### Crystals of space group F-43m and their mean nearest-neighbour distance and maximum atomic spin moment

We calculate the mean nearest-neighbour distance and maximum atomic spin moment of 9 crystals of space group F-43m with PBEsol in VASP 6.6.1, and the following table reports the results.

| crystal | mean nearest-neighbour distance (Å) | max. spin moment of an atom (μB) |
|---|---|---|
| LaGdAu4 | 2.975 | 6.753 |
| EuCdCuPd | 2.918 | 6.441 |
| MnCoNi2 | 2.419 | 2.935 |
| Cr4CdFeS8 | 2.348 | 3.186 |
| MnCr4FeS8 | 2.318 | 4.025 |
| AlMo4S8 | 2.309 | 0.105 |
| SrCaScReO6 | 2.123 | 0.503 |
| BaSrNiWO6 | 2.113 | 1.577 |
| MgMn4CuO8 | 1.936 | 2.156 |

Crystals with a larger maximum atomic spin moment mostly have a larger mean nearest-neighbour distance as well. One exception concerns MgMn4CuO8 and AlMo4S8: MgMn4CuO8 has the larger maximum atomic spin moment, 2.156 μB compared with 0.105 μB, but its mean nearest-neighbour distance, 1.936 Å, is smaller than the 2.309 Å of AlMo4S8. LaGdAu4 shows the largest mean nearest-neighbour distance in the table (2.975 Å), while MgMn4CuO8 shows the smallest (1.936 Å).